For 8 films that contain titanium, the work function and density of states at the Fermi level were calculated with PBEsol using Quantum ESPRESSO 7.5, and the results are collected in the table below.

```
crystal          crystal structure                     film  work function (eV)  DOS at the Fermi level (states/eV per atom)
TiN(110)                 rock salt                    4.5 Å                3.30                                        0.558
TiSi(010)                     Pnma                    5.4 Å                4.16                                        0.541
Ti2TaVSi4(010)                   –   10 Å, V at the surface                4.31                                        0.426
TiCrSe2(11-20)               P-3m1                    7.1 Å                4.21                                        0.523
HfTi2TaSi4(010)                  –  10 Å, Hf at the surface                3.87                                        0.720
TiTaSi2(010)                     –  10 Å, Ta at the surface                4.24                                        0.512
TiCu(100)                   P4/nmm                    4.6 Å                3.77                                        0.919
TiNbS4(100)                   Cmmm                   12.5 Å                5.36                                        0.546
```

The density of states at the Fermi level and the work function broadly move in opposite directions. A crystal with a higher density of states at the Fermi level will usually have a smaller work function, though not always. Compare TiNbS4(100) with TiCrSe2(11-20): TiNbS4(100) has the higher density of states at the Fermi level (0.546 states/eV per atom against 0.523 states/eV per atom) but the larger work function (5.36 eV against 4.21 eV).

With a density of states at the Fermi level of 0.541 states/eV per atom, TiSi(010) is very close to TiNbS4(100) (0.546 states/eV per atom), but the work function differs markedly between the two (4.16 eV against 5.36 eV). The highest density of states at the Fermi level here is that of TiCu(100), 0.919 states/eV per atom, and the lowest is found for Ti2TaVSi4(010), 0.426 states/eV per atom.